The table lists surface energy, mean nearest-neighbour distance, minimum direct gap and ionisation energy for 12 films with (001) faces. All values were calculated at the r2SCAN+D3(BJ)-ATM level with the unnamed code.

<table>
<tr><th>crystal</th><th>crystal structure</th><th>film</th><th>surface energy (J/m²)</th><th>mean nearest-neighbour distance (Å)</th><th>minimum direct gap (eV)</th><th>ionisation energy (eV)</th></tr>
<tr><td>Li2TiF6(001)</td><td>P4_2/mnm</td><td>18.1 Å</td><td>0.40</td><td>1.8879</td><td>5.1</td><td>8.794</td></tr>
<tr><td>ThGeO4(001)</td><td>I4_1/a</td><td>14.3 Å</td><td>1.21</td><td>1.8636</td><td>4.5</td><td>7.040</td></tr>
<tr><td>SiGeN2O(001)</td><td>P2_1</td><td>9.6 Å</td><td>1.80</td><td>1.6912</td><td>3.4</td><td>6.678</td></tr>
<tr><td>YSc2N3(001)</td><td>Cmcm</td><td>11.7 Å</td><td>1.32</td><td>2.2119</td><td>0.5</td><td>3.384</td></tr>
<tr><td>CaSO4(001)</td><td>Cmcm</td><td>10.5 Å</td><td>0.53</td><td>1.6163</td><td>7.0</td><td>7.451</td></tr>
<tr><td>LaBiO4(001)</td><td>C2/c</td><td>8.3 Å</td><td>1.17</td><td>2.1269</td><td>1.3</td><td>5.921</td></tr>
<tr><td>LaScO3(001)</td><td>Pnma</td><td>8.5 Å</td><td>1.48</td><td>2.1174</td><td>4.1</td><td>5.945</td></tr>
<tr><td>ScVO4(001)</td><td>I4_1/a</td><td>13.2 Å</td><td>0.86</td><td>1.7881</td><td>2.8</td><td>8.107</td></tr>
<tr><td>Mg4Zn3O7(001)</td><td>C2/m</td><td>13.4 Å</td><td>1.69</td><td>2.0409</td><td>2.9</td><td>5.497</td></tr>
<tr><td>ScN(001)</td><td>rock salt</td><td>11.3 Å</td><td>1.58</td><td>2.1966</td><td>0.4</td><td>3.663</td></tr>
<tr><td>TaAlO4(001)</td><td>C2/m</td><td>12.3 Å</td><td>1.06</td><td>1.8589</td><td>4.5</td><td>7.162</td></tr>
<tr><td>NbGaO4(001)</td><td>P2/c</td><td>4.9 Å</td><td>1.38</td><td>1.8548</td><td>3.1</td><td>7.332</td></tr>
</table>

In most cases, the higher the surface energy, the lower the ionisation energy. SiGeN2O(001) departs from the tendency relative to YSc2N3(001): surface energy 1.80 J/m² against 1.32 J/m², ionisation energy 6.678 eV against 3.384 eV. Its ionisation energy is thus higher although its surface energy is higher. Surface energy: maximum 1.80 J/m² for SiGeN2O(001), minimum 0.40 J/m² for Li2TiF6(001).